For each of 14 films that contain phosphorus, the table gives the electron affinity and band gap as calculated with r2SCAN in GPAW 26.7.0. The geometries were taken from a prior relaxation with PBEsol.

```
crystal           crystal structure    film  electron affinity (eV)  band gap (eV)
GaInAsP(11-20)                 P3m1   8.1 Å                   3.721            1.7
AlGaSbP(11-20)                 P3m1   4.1 Å                   3.845            1.8
AlGa2As2P(010)                 Imm2  11.9 Å                   4.203            1.3
In3As2P(11-20)                 P3m1   4.2 Å                   3.520            1.9
BP(10-10)                  wurtzite   5.5 Å                   4.483            1.1
Ga2AsP(100)                  Pmn2_1   5.9 Å                   4.904            0.5
GaIn4P5(100)                   Imm2   8.2 Å                   3.931            1.6
Ga2InAs2P(11-20)               P3m1   4.0 Å                   3.573            2.0
GaP(110)                zinc blende   5.8 Å                   5.025            0.6
Al2GaInP4(010)                   Cm   7.9 Å                   4.151            1.7
GaIn2P3(100)                  I-4m2   4.0 Å                   3.732            1.8
Al2GaP3(100)                   Imm2   7.7 Å                   4.289            1.6
Al5As4P(100)                   Imm2   8.0 Å                   4.210            1.5
AlGa2AsP2(11-20)               P3m1   3.9 Å                   3.685            2.2
```

The electron affinity ranges from 3.520 eV for In3As2P(11-20) to 5.025 eV for GaP(110). The table shows a broad inverse relation between electron affinity and band gap: a larger electron affinity usually accompanies a smaller band gap. An exception is AlGaSbP(11-20): its electron affinity is larger than that of GaInAsP(11-20) (3.845 eV against 3.721 eV), yet its band gap is larger (1.8 eV against 1.7 eV). The 6 crystals that contain indium have a mean electron affinity of 3.771 eV, the remaining ones 4.330 eV.